Crystals that contain tantalum and their density, band gap and mean nearest-neighbour distance

We ran PBEsol+U calculations in SIESTA 5.4.2 for 11 crystals that contain tantalum. The table shows the resulting density, band gap and mean nearest-neighbour distance.

| crystal | structure | density (g/cm³) | band gap (eV) | mean nearest-neighbour distance (Å) |
|---|---|---|---|---|
| TaVO5 | P2/m | 6.6 | 0.3 | 1.88 |
| TaNbO5 | Pmm2 | 6.1 | 1.7 | 1.89 |
| TaNbO5 | Cm | 6.1 | 1.8 | 1.89 |
| TaVO5 | P2_1/m | 5.8 | 1.6 | 1.81 |
| TaVO5 | Pmm2 | 5.8 | 1.1 | 1.80 |
| TaVO5 | Pmn2_1 | 5.7 | 1.7 | 1.80 |
| MgTaVO6 | Cm | 5.6 | 2.5 | 1.83 |
| TaNb2VO10 | P1 | 5.1 | 1.5 | 1.82 |
| Rb3TaO8 | I-42m | 4.8 | 3.1 | 1.87 |
| TaNbO5 | I4mm | 4.5 | 1.1 | 1.91 |
| TaVO5 | I4mm | 4.4 | 0.2 | 1.80 |

The band gap does not tell you much about the mean nearest-neighbour distance here. We see no clear trend.